**A table of ionisation energy, electron affinity and band gap for films that contain silicon**

The values in the following table, the ionisation energy, electron affinity and band gap of 12 films that contain silicon, were obtained from r2SCAN+rVV10 calculations in VASP. The calculations use crystal structures that had already been relaxed with another method, PBE.

| crystal | crystal structure | film | ionisation energy (eV) | electron affinity (eV) | band gap (eV) |
|---|---|---|---|---|---|
| SnSiO4(010) | Cmmm | 13.0 Å | 7.630 | 5.80 | 1.8 |
| SiO2(0001) | P3_121 | 11.0 Å | 8.729 | 4.57 | 4.2 |
| SiSn(0001) | P-6m2 | 7.0 Å, H-capped | 4.715 | 4.08 | 0.6 |
| Si2SO3(001) | – | 7 Å, S at the surface | 7.359 | 4.06 | 3.3 |
| MgSiP2(010) | Pna2_1 | 8.1 Å | 5.845 | 4.02 | 1.8 |
| TiSi3C4(11-20) | P3m1 | 7.8 Å | 4.878 | 3.89 | 1.0 |
| Si3N4(0001) | – | 7 Å, N at the surface | 6.014 | 3.76 | 2.3 |
| Si15Sb2N18(0001) | – | 7 Å, Sb at the surface | 5.442 | 3.74 | 1.7 |
| SiGe5(11-20) | P3m1 | 8.1 Å, H-capped | 4.677 | 3.37 | 1.3 |
| SiGe3(10-10) | P6_3mc | 3.5 Å, H-capped | 5.086 | 3.19 | 1.9 |
| SiC(10-10) | wurtzite | 13.4 Å, H-capped | 5.139 | 2.16 | 3.0 |
| MgSiO3(10-11) | R-3 | 7.9 Å | 5.827 | 2.13 | 3.7 |

Crystals with a higher ionisation energy tend to have a larger band gap as well. One exception is SnSiO4(010), which has a higher ionisation energy than MgSiO3(10-11) (7.630 eV against 5.827 eV) but a smaller band gap (1.8 eV against 3.7 eV).